Survey of maximum gap near the Fermi level, change in volume per atom, maximum atomic spin moment and distance to the site's neighbours in point defects in crystals that contain oxygen

The table lists the maximum gap near the Fermi level, change in volume per atom, maximum atomic spin moment and distance to the site's neighbours of 10 point defects in crystals that contain oxygen, calculated with r2SCAN+rVV10 in the unnamed code.

| crystal | crystal structure | defect | max. gap near the Fermi level (eV) | change in volume (%) | max. spin moment of an atom (μB) | mean distance to neighbours (Å) |
|---|---|---|---|---|---|---|
| TiO2 | rutile | 25% La | 1.8 | 26.6 | 0.747 | 2.3981 |
| BaO2 | I4/mmm | Si-doped, cell of 24 atoms | 1.2 | 6.7 | 0.179 | 1.6526 |
| LiNbO3 | R-3 | Hg-doped, cell of 40 atoms | 3.2 | 4.9 | 0.205 | 2.4296 |
| PdN2O6 | P2_1/c | Si-doped, cell of 36 atoms | 0.8 | 2.3 | 0.462 | 1.5807 |
| MoO3 | Pnma | 12.5% Ag | 0.2 | 1.2 | 0.937 | 1.9919 |
| NiMoO4 | P2/c | Fe-doped, cell of 24 atoms | 1.0 | 0.7 | 3.716 | 2.0338 |
| AlCuO2 | P6_3/mmc | Pd-doped, cell of 32 atoms | 1.2 | 0.7 | 0.345 | 1.9901 |
| YTaO4 | C2/c | Ca-doped, cell of 24 atoms | 4.6 | 0.6 | 0.120 | 2.4084 |
| TiNiO3 | R-3 | 12.5% Fe | 1.5 | 0.4 | 3.480 | 2.0745 |
| K3TaO8 | I-42m | Sr-doped, cell of 24 atoms | 2.1 | -0.8 | 0.118 | 2.5143 |

A larger maximum gap near the Fermi level generally goes with a larger distance to the site's neighbours. Si-doped BaO2 and MoO3 with 12.5% Ag depart from this. Si-doped BaO2 has the larger maximum gap near the Fermi level (1.2 eV against 0.2 eV), yet its distance to the site's neighbours is smaller (1.6526 Å against 1.9919 Å). Ca-doped YTaO4 shows the largest maximum gap near the Fermi level of the set, 4.6 eV, and MoO3 with 12.5% Ag the smallest, 0.2 eV.